### Debye temperature, lattice parameter a and shear modulus across crystals with the rock-salt structure that contain bromine

Below are 6 crystals with the rock-salt structure that contain bromine with their Debye temperature, lattice parameter a and shear modulus, each calculated with PBEsol using Quantum ESPRESSO 7.5.

| crystal | elastic Debye temperature (K) | a (Å) | shear modulus (GPa) |
|---|---|---|---|
| RbBr | 138.2 | 6.843 | 7.0 |
| LiBr | 278.6 | 5.411 | 19.0 |
| TlBr | 107.3 | 6.540 | 7.4 |
| CsBr | 112.9 | 7.188 | 5.7 |
| KBr | 172.6 | 6.528 | 8.2 |
| AgBr | 148.3 | 5.677 | 10.6 |

Reversing the order by shear modulus gives the order by lattice parameter a, with no crystal out of place. The highest shear modulus belongs to LiBr, the lowest to CsBr.